# Results for crystals of four elements: bulk modulus and volume per atom

Here we collect bulk modulus and volume per atom of 9 crystals of four elements, each value calculated with PET-MAD-S 1.6 using UPET.

```
crystal            bulk modulus (GPa)  volume per atom (Å³)
TiNb4C2N3 (R3m)                 246.6                  10.9
Ta2NbCN2 (P-6m2)                272.9                  11.1
YScGa2N4 (R-3m)                 202.9                  11.1
TiTaAlRh (P4mm)                 161.9                  15.6
Y2Zn8InAg (Pmmm)                 79.2                  17.8
W2MoS6O3 (Cmmm)                 104.0                  22.3
Zn3Cd2Se2S3 (R3m)                61.5                  23.0
Al2GaIn4As7 (C2)                 60.3                  25.9
TlBiTeSe (R3m)                   29.8                  33.0
```

TlBiTeSe has the largest volume per atom in the table, at 33.0 Å³, and TiNb4C2N3 the smallest, at 10.9 Å³. We see a general tendency for a higher bulk modulus to go with a smaller volume per atom.

Ta2NbCN2 and TiNb4C2N3 do not fit the tendency. With the higher bulk modulus (272.9 GPa against 246.6 GPa), Ta2NbCN2 still has the larger volume per atom (11.1 Å³ against 10.9 Å³). Averaged over the 3 crystals that contain nitrogen, the volume per atom is 11.0 Å³, against 22.9 Å³ for the rest.